Calculated Fermi velocity and density of states near the Fermi level of crystals that contain indium

The following values of the Fermi velocity and density of states near the Fermi level refer to 6 crystals that contain indium and were obtained from r2SCAN+D4 calculations performed with VASP. All structures used here were previously relaxed with r2SCAN. The mean atomic mass in the table is not a result of the calculations but follows directly from the chemical formula.

```
crystal  structure  mean Fermi velocity (×10⁵ m/s)  DOS within 0.2 eV of the Fermi level (states/eV per atom)  mean atomic mass (u)
InAuSb2       P3m1                             6.4                                                      0.541                   139
InAlSb2       Amm2                             7.5                                                      0.421                    96
GaInSb2       C222                            11.2                                                      0.366                   107
MgGaIn2      I-4m2                            13.1                                                      0.355                    81
AlInAs2      P-3m1                             6.1                                                      0.323                    73
LiIn     CsCl type                            12.8                                                      0.281                    61
```

Of all entries, the density of states near the Fermi level is highest for InAuSb2 and lowest for LiIn, the values being 0.541 states/eV per atom and 0.281 states/eV per atom respectively. Crystals with a higher mean atomic mass tend, on the whole, to have a higher density of states near the Fermi level as well. One departure from this pattern concerns GaInSb2 and InAlSb2. The mean atomic mass of GaInSb2 is higher (107 u against 96 u), while its density of states near the Fermi level is lower (0.366 states/eV per atom against 0.421 states/eV per atom). The 3 crystals that contain antimony have a mean density of states near the Fermi level of 0.443 states/eV per atom, against 0.320 states/eV per atom for the remaining entries.